## Calculated minimum direct gaps of crystals of space group I-4 that contain oxygen

Listed below are 14 crystals of space group I-4 that contain oxygen together with their minimum direct gaps. These values were obtained from LDA calculations in GPAW. Prior to these calculations, all structures were relaxed with PBEsol. The mean atomic mass is not a calculated result. It follows directly from the chemical formula.

```
crystal     mean atomic mass (u)  minimum direct gap (eV)
Cd4SiGeO8                     48                      1.3
Zn4SiGeO8                     35                      2.4
BaSrHfTiO6                    55                      2.5
WMoPb2O8                      69                      2.8
BeTeO4                        33                      3.0
ZrHfSn2O8                     53                      3.1
ZrHfTi2O8                     41                      3.3
Zr2SiGeO8                     34                      4.2
BeSeO4                        25                      4.4
Hf2SiGeO8                     49                      4.6
SiGeO4                        27                      4.7
GaNO4                         25                      5.0
LiSiBO4                       16                      7.0
BeSO4                         18                      7.1
```

- As a rule, though not without exceptions, the crystals with the higher mean atomic mass are those with the smaller minimum direct gap.
- This does not hold for Hf2SiGeO8 and BeTeO4. The mean atomic mass is 49 u for Hf2SiGeO8 and 33 u for BeTeO4, whereas the minimum direct gap is 4.6 eV for Hf2SiGeO8 and 3.0 eV for BeTeO4, so that the minimum direct gap of Hf2SiGeO8 is larger.
- Substituting one element by its heavier group neighbours lowers the minimum direct gap step by step (BeSO4 7.1 eV, BeSeO4 4.4 eV, BeTeO4 3.0 eV).